### Computed formation energy, density of states near the Fermi level, volume per atom and maximum zone-centre phonon frequency without LO shift for crystals that contain nickel

The following table holds 9 crystals that contain nickel together with their formation energy, density of states near the Fermi level, volume per atom and maximum zone-centre phonon frequency without LO shift, all calculated by me with revPBE in SIESTA 5.4.2.

| crystal | formation energy (eV/atom) | DOS within 0.2 eV of the Fermi level (states/eV per atom) | volume per atom (Å³) | max. phonon at Γ, no LO shift (cm⁻¹) |
|---|---|---|---|---|
| ZnNiRu2 (P4/mmm) | 0.13 | 1.405 | 13.4 | 245.1 |
| TiAlCoNi (Pmmm) | -0.49 | 0.887 | 12.9 | 339.5 |
| Co2NiS4 (C2/m) | -0.27 | 0.665 | 14.7 | 370.0 |
| NiPb2 (Pnnm) | 0.21 | 0.642 | 24.9 | 183.0 |
| Zr2InNiAu (Cmmm) | -0.50 | 0.625 | 19.4 | 254.7 |
| Ni3Pd2RuSi3 (Amm2) | -0.55 | 0.510 | 12.9 | 387.4 |
| Al2NiRh (P4/mmm) | -0.86 | 0.450 | 13.0 | 390.2 |
| AlNi (CsCl type) | -0.66 | 0.439 | 12.3 | 279.4 |
| LuNiPtSi2 (I4mm) | -0.75 | 0.433 | 16.3 | 353.6 |

The density of states near the Fermi level is highest for ZnNiRu2, with 1.405 states/eV per atom, and lowest for LuNiPtSi2, with 0.433 states/eV per atom. In most cases, the crystal with the higher formation energy also has the higher density of states near the Fermi level. The tendency does not hold for NiPb2 and TiAlCoNi: although the formation energy of NiPb2 (0.21 eV/atom) is higher than that of TiAlCoNi (-0.49 eV/atom), the density of states near the Fermi level of NiPb2 (0.642 states/eV per atom) is lower than that of TiAlCoNi (0.887 states/eV per atom).